### Crystals of space group Pnma and their formation energy and minimum direct gap

The following table gathers calculated formation energy and minimum direct gap for 11 crystals of space group Pnma. The calculations were performed in GPAW at the r2SCAN level. The column giving the mean atomic mass is derived from the formula, not from the calculations.

```
crystal,formation energy (eV/atom),minimum direct gap (eV),mean atomic mass (u)
CaH2,-0.67,4.236,14.03
K2PO3F,-2.56,5.378,25.17
MgGeO3,-2.25,3.812,28.99
SrH2,-0.66,4.362,29.88
Y2O3,-3.80,3.306,45.16
BaH2,-0.63,3.839,46.45
CaInBr3,-1.81,3.210,78.92
PbF2,-2.54,4.948,81.73
Cs2Se,-1.28,2.430,114.93
CsI3,-1.14,2.180,128.40
TlPbBr3,-1.16,3.123,130.26
```

The formation energy is highest for BaH2, with −0.63 eV/atom, and lowest for Y2O3, with −3.80 eV/atom. Knowing the formation energy of a crystal in this set would tell one little about its minimum direct gap. A mean formation energy of −2.87 eV/atom is found for the 3 crystals that contain oxygen, and one of −1.24 eV/atom for the remaining crystals. In the series CaH2 −0.67 eV/atom, SrH2 −0.66 eV/atom, BaH2 −0.63 eV/atom, only one element changes, moving down a group of the periodic table, and the formation energy rises at each step.